The table lists the density of states near the Fermi level, maximum shift of a host atom and outward shift of the neighbours of 10 point defects in crystals that contain tungsten, calculated with r2SCAN in the unnamed plane-wave code.

| crystal | crystal structure | defect | DOS within 0.4 eV of the Fermi level (states/eV per atom) | max. shift of a host atom (Å) | mean outward shift of neighbours (Å) |
|---|---|---|---|---|---|
| IrWO5 | Amm2 | O vacancy (next to 2 W), cell of 27 atoms | 0.31 | 0.452 | 0.1 |
| Hf3W3C5 | Cm | C vacancy (site 2 of 3), cell of 32 atoms | 0.33 | 0.073 | 0.0 |
| WMoN2 | P3m1 | Mo-on-W antisite, cell of 36 atoms | 0.65 | 0.025 | 0.0 |
| Nb2W2CN3 | Pm | N vacancy (site 3 of 3), cell of 23 atoms | 0.28 | 0.094 | 0.0 |
| TaWN2 | P-6m2 | N vacancy, cell of 35 atoms | 0.29 | 0.046 | 0.0 |
| TaW5Mo2 | Pm | W vacancy (next to 2 Mo, 2 Ta and 4 W), cell of 31 atoms | 0.50 | 0.091 | 0.0 |
| W4Si5Ge3 | Amm2 | Si vacancy (next to 1 Ge, 4 Si and 5 W), cell of 23 atoms | 0.31 | 0.185 | 0.0 |
| WMoSi4 | Cmmm | W vacancy, cell of 47 atoms | 0.08 | 0.066 | -0.1 |
| Nb3WSi8 | Immm | Nb vacancy (site 1 of 2), cell of 35 atoms | 0.34 | 0.123 | -0.1 |
| WMoSi4C6 | P3m1 | C vacancy (site 5 of 6), cell of 47 atoms | 0.31 | 0.414 | -0.2 |

The density of states near the Fermi level ranges from 0.08 states/eV per atom for the W vacancy in WMoSi4 to 0.65 states/eV per atom for the Mo-on-W antisite in WMoN2. We find no clear link between the outward shift of the neighbours and the density of states near the Fermi level in this set. The 4 crystals that contain silicon have a mean density of states near the Fermi level of 0.26 states/eV per atom, the others a mean of 0.39 states/eV per atom.